Below you'll find density, mean nearest-neighbour distance and net spin moment per atom for 8 crystals of four elements. These are calculated values. I used VASP with AM05.

\begin{tabular}{lrrrr}
\hline
crystal & structure & density (g/cm³) & mean nearest-neighbour distance (Å) & net moment per atom (μB) \\
\hline
CaLa2MnO6 & R-3 & 6.05 & 2.03 & 0.30 \\
K2LiFeF6 & P-3m1 & 2.88 & 2.14 & 0.50 \\
Mn2NiPd3Ge3 & Amm2 & 9.40 & 2.52 & 0.74 \\
Fe3CoNiPt & P4mm & 11.33 & 2.47 & 1.79 \\
Na2LiFeF6 & P-3m1 & 2.84 & 2.04 & 0.50 \\
Cs2LiFeF6 & P-3m1 & 4.14 & 2.20 & 0.50 \\
Rb2LiFeF6 & P-3m1 & 3.62 & 2.17 & 0.50 \\
VGeSnC & P3m1 & 5.93 & 2.12 & 0.33 \\
\hline
\end{tabular}

Mean nearest-neighbour distance and net spin moment per atom tend to go together. Where the mean nearest-neighbour distance is larger, the net spin moment per atom is usually larger too. The trend breaks for Mn2NiPd3Ge3 and Fe3CoNiPt. Their mean nearest-neighbour distances are 2.52 Å and 2.47 Å, their net spin moments per atom 0.74 μB and 1.79 μB. So Mn2NiPd3Ge3 has the larger mean nearest-neighbour distance but a smaller net spin moment per atom. Fe3CoNiPt has the largest net spin moment per atom, at 1.79 μB. CaLa2MnO6 has the smallest, at 0.30 μB.